### Minimum direct gap, surface energy and electron affinity in films with (110) faces from calculations

This table lists the minimum direct gap, surface energy and electron affinity of 13 films with (110) faces. The values were calculated with r2SCAN in VASP.

| crystal | crystal structure | film | minimum direct gap (eV) | surface energy (J/m²) | electron affinity (eV) |
|---|---|---|---|---|---|
| GeO2(110) | rutile | 6.3 Å | 2.574 | 0.98 | 5.90 |
| HgTe(110) | zinc blende | 11.5 Å | 0.607 | 0.16 | 4.45 |
| LaVO4(110) | I4_1/amd | 5.3 Å | 3.715 | 0.74 | 3.70 |
| Li2S(110) | antifluorite | 4.0 Å | 4.026 | 0.56 | 1.47 |
| TiCoSb(110) | half-Heusler | 10.4 Å | 0.326 | 1.92 | 4.10 |
| GaP(110) | zinc blende | 9.7 Å | 1.935 | 0.93 | 4.31 |
| NbBiO4(110) | Cmc2_1 | 11.3 Å | 3.153 | 0.54 | 3.68 |
| Cd3TeSe2(110) | Cmc2_1 | 8.7 Å | 1.923 | 0.27 | 4.00 |
| Cs2SiF6(110) | Fm-3m | 9.4 Å | 7.422 | 0.19 | 0.80 |
| CaSe(110) | rock salt | 8.3 Å | 2.615 | 0.87 | 2.17 |
| ScNiSb(110) | half-Heusler | 12.8 Å | 0.216 | 1.51 | 3.69 |
| Si2N2O(110) | Cmc2_1 | 18.9 Å | 4.511 | 2.05 | 2.60 |
| HgCdTe2(110) | Pmc2_1 | 8.0 Å | 1.335 | 0.17 | 4.00 |

The highest surface energy in the table belongs to Si2N2O(110) (2.05 J/m²). The lowest surface energy belongs to HgTe(110) (0.16 J/m²). There is no obvious pattern linking the minimum direct gap to the surface energy in these data. Of the crystals in the table, 3 contain tellurium. Their mean surface energy is 0.20 J/m². The mean surface energy of all others is 1.03 J/m².